This table collects calculated substitution energy, maximum atomic spin moment and maximum gap near the Fermi level for 6 point defects in crystals that contain strontium. The calculations were carried out in the unnamed code with PBEsol.

| crystal | crystal structure | defect | substitution energy (eV) | max. spin moment of an atom (μB) | max. gap near the Fermi level (eV) |
|---|---|---|---|---|---|
| SrO2 | Cmcm | Na-doped, cell of 48 atoms | 3.86 | 0.098 | 2.5 |
| SrMoO4 | I4_1/a | Ta-doped, cell of 24 atoms | 0.23 | 0.164 | 3.5 |
| SrN6 | Fddd | Si-doped, cell of 42 atoms | 2.85 | 0.186 | 1.3 |
| Sr3V2O8 | R-3m | Hf-doped, cell of 26 atoms | 2.13 | 0.225 | 3.3 |
| Ba3SrMo4O16 | P1 | F-doped, cell of 48 atoms | 0.48 | 0.351 | 3.2 |
| Sr2CrClO4 | Pbcm | Se-doped, cell of 32 atoms | 2.26 | 0.574 | 0.4 |

Looking at the maximum gap near the Fermi level, the two ends of the range are Ta-doped SrMoO4 at 3.5 eV and Se-doped Sr2CrClO4 at 0.4 eV. The data suggest that the maximum gap near the Fermi level tends to decrease as the substitution energy increases, even if not every crystal follows this. Na-doped SrO2 goes against this. Its substitution energy is higher than that of Se-doped Sr2CrClO4 (3.86 eV against 2.26 eV), yet its maximum gap near the Fermi level is larger (2.5 eV against 0.4 eV).